Densities of states near the Fermi level of crystals that contain scandium

Below are 10 crystals that contain scandium with their densities of states near the Fermi level. The values come from calculations with PBE, run in SIESTA 5.4.2. The mean atomic mass comes from the formula, not from the calculations.

| crystal | structure | mean atomic mass (u) | DOS within 0.2 eV of the Fermi level (states/eV per atom) |
|---|---|---|---|
| KLi6Sc | R-3m | 15.71 | 0.9 |
| ScVC2 | R-3m | 29.98 | 0.2 |
| KScNb2O6 | Amm2 | 36.59 | 0.3 |
| ScCo3B2 | P6/mmm | 40.56 | 0.6 |
| ScTiSb2O6 | Pmm2 | 43.23 | 0.3 |
| Sc2RuBiO6 | R3 | 49.60 | 0.5 |
| Sc3InB | Pm-3m | 52.10 | 0.9 |
| LaScSi | I4/mmm | 70.65 | 1.3 |
| ScInCu2 | Heusler | 71.72 | 0.4 |
| ScInAg2 | Heusler | 93.88 | 0.4 |

The density of states near the Fermi level ranges from 0.2 states/eV per atom for ScVC2 to 1.3 states/eV per atom for LaScSi. In this table, the density of states near the Fermi level does not follow the mean atomic mass in any clear way. The 3 crystals that contain oxygen have a mean density of states near the Fermi level of 0.4 states/eV per atom. The others have a mean of 0.7 states/eV per atom. LaScSi and ScInCu2 have nearly the same mean atomic mass, 70.65 u and 71.72 u. Their density of states near the Fermi level differs clearly: 1.3 states/eV per atom against 0.4 states/eV per atom.